For 13 point defects in crystals that contain sulfur, the change in volume per atom and distance to the site's neighbours were calculated with PBE+D3(BJ), using GPAW, and the results are collected in the following table.

| crystal | crystal structure | defect | change in volume (%) | mean distance to neighbours (Å) |
|---|---|---|---|---|
| WSeS | P-6m2 | 8.33% Cl | -0.692 | 2.508 |
| MoS2 | P6_3/mmc | P-doped, cell of 24 atoms | -1.146 | 2.412 |
| Pt4TeSe5S2 | Cm | 25% As | -0.762 | 2.540 |
| GeSeS | P3m1 | As-doped, cell of 27 atoms | -0.338 | 2.585 |
| W4TeS7 | P3m1 | 8.33% Bi | 3.543 | 2.691 |
| Al4TeSe2S | P3m1 | I-doped, cell of 32 atoms | 1.350 | 2.853 |
| ZrHf3S8 | C2/m | 12.5% Br | 1.373 | 2.763 |
| Nb2W2Se5S3 | P3m1 | 20% Cl | -1.465 | 2.518 |
| Ga4Te2SeS | P3m1 | 6.25% Sn | 1.341 | 2.761 |
| In8Te3Se3S2 | P3m1 | 12.5% Si | -1.791 | 2.518 |
| Al4Se3S | P3m1 | 6.25% Sn | -0.043 | 2.645 |
| La4Se3S3 | Pmc2_1 | 8.33% Cl | -0.146 | 3.020 |
| TiS3 | P2_1/m | 4.17% Cl, +0.75% biaxial strain in the (001) plane | -0.199 | 2.518 |

A tendency can be seen in the table: where the distance to the site's neighbours is larger, the change in volume per atom is usually larger too. An exception to this is found in La4Se3S3 with 8.33% Cl and W4TeS7 with 8.33% Bi. The distance to the site's neighbours of La4Se3S3 with 8.33% Cl is larger (3.020 Å against 2.691 Å), yet its change in volume per atom is smaller, at -0.146 % compared with 3.543 %. The largest change in volume per atom in the table is found for W4TeS7 with 8.33% Bi, at 3.543 %, and the smallest change in volume per atom for In8Te3Se3S2 with 12.5% Si, at -1.791 %.